This section collects band gaps for 16 crystals of space group P3m1 that contain oxygen. The values are results of PBEsol calculations carried out with SIESTA 5.4.2. Before these calculations, all structures were relaxed with r2SCAN. Note on the table: the mean atomic mass follows from the formula and is not an output of the calculations.

```
crystal,mean atomic mass (u),band gap (eV)
Si3CO8,19,5.19
Mg4TiSiO8,22,4.52
Mg4SiGeO8,23,3.97
Si3GeO8,24,4.97
Mg4SiSnO8,27,3.01
Si3SnO8,28,3.25
MgZnO2,30,2.36
Mg4WSiO8,31,0.00
HfSi3O8,33,4.94
ScInO3,42,2.10
AlCdCuO3,42,0.00
La2YSc3O9,43,3.00
ScCdCuO3,45,0.00
ZrHfTiO6,46,1.87
LaYIn2O6,55,1.48
InCdCuO3,56,0.00
```

The 3 crystals that contain cadmium have a mean band gap of 0.00 eV, the others one of 3.13 eV. The mean atomic mass and the band gap tend to move in opposite directions: a higher mean atomic mass usually comes with a smaller band gap. Against this trend, HfSi3O8 has a higher mean atomic mass than Mg4SiSnO8 (33 u versus 27 u), and still the band gap of HfSi3O8 is larger: 4.94 eV against 3.01 eV.

The band gaps from PBEsol are generally somewhat smaller than measured band gaps.